**Crystals of the CsCl type: lattice parameter a, density of states near the Fermi level and density**

The lattice parameter a, density of states near the Fermi level and density given here for 9 crystals of the CsCl type are calculated values, obtained with BLYP in SIESTA. The mean atomic mass listed in the table is obtained from the formula alone.

| crystal | mean atomic mass (u) | a (Å) | DOS within 0.2 eV of the Fermi level (states/eV per atom) | density (g/cm³) |
|---|---|---|---|---|
| YAu | 142.9 | 3.621 | 0.584 | 10.0 |
| BaZn | 101.4 | 4.064 | 0.669 | 5.0 |
| YCu | 76.2 | 3.492 | 0.608 | 5.9 |
| BaLi | 72.1 | 4.382 | 1.180 | 2.8 |
| YMg | 56.6 | 3.823 | 1.296 | 3.4 |
| TiCo | 53.4 | 3.015 | 0.989 | 6.5 |
| NiSi | 43.4 | 2.891 | 0.391 | 6.0 |
| AlNi | 42.8 | 2.935 | 0.425 | 5.6 |
| LiMg | 15.6 | 3.446 | 0.414 | 1.3 |

A larger lattice parameter a is in general accompanied by a higher density of states near the Fermi level. The tendency is not followed by YAu and TiCo. Although the lattice parameter a of YAu is larger (3.621 Å against 3.015 Å), its density of states near the Fermi level is lower than that of TiCo (0.584 states/eV per atom against 0.989 states/eV per atom). Values of lattice parameter a extend from 2.891 Å, calculated for NiSi, up to 4.382 Å, calculated for BaLi.

With BLYP, volumes are usually overestimated slightly, and densities are therefore slightly underestimated.